Volume per atom, density of states near the Fermi level and formation energy of crystals that contain silver

This table lists the volume per atom, density of states near the Fermi level and formation energy of 12 crystals that contain silver. All values were calculated with PBE in VASP.

```
crystal            volume per atom (Å³)  DOS within 0.2 eV of the Fermi level (states/eV per atom)  formation energy (eV/atom)
Al5Ag (P2/m)                     16.730                                                      0.358                      -0.006
Li2ZnAg4Pb (R-3m)                18.009                                                      0.277                      -0.151
In3Cd2Ag3 (P-6m2)                21.871                                                      0.313                       0.028
FeAg3 (Fm-3m)                    16.685                                                      0.804                       0.336
Nb2Cu3Ag (R-3m)                  14.964                                                      1.648                       0.264
Ag3Hg3Sn2 (Pmm2)                 23.245                                                      0.407                       0.089
AgPtMo2 (Pmm2)                   15.816                                                      0.631                       0.116
Cu2AgSn (Ama2)                   16.384                                                      0.276                       0.054
Sr2AgAuP2 (P-6m2)                23.662                                                      0.033                      -0.850
In2CuAg5 (Pmm2)                  18.257                                                      0.339                      -0.011
In2Cu3Ag3 (Pmm2)                 16.832                                                      0.337                       0.040
Cu5AgSb2 (Amm2)                  16.263                                                      0.252                       0.086
```

Across the table, a higher density of states near the Fermi level tends to go with a higher formation energy. Compare In2CuAg5 with Cu5AgSb2. Although In2CuAg5 has the higher density of states near the Fermi level (0.339 states/eV per atom, against 0.252 states/eV per atom), its formation energy of -0.011 eV/atom is lower than the 0.086 eV/atom of Cu5AgSb2. Nb2Cu3Ag has the highest density of states near the Fermi level in the table, at 1.648 states/eV per atom. The lowest density of states near the Fermi level belongs to Sr2AgAuP2, at 0.033 states/eV per atom.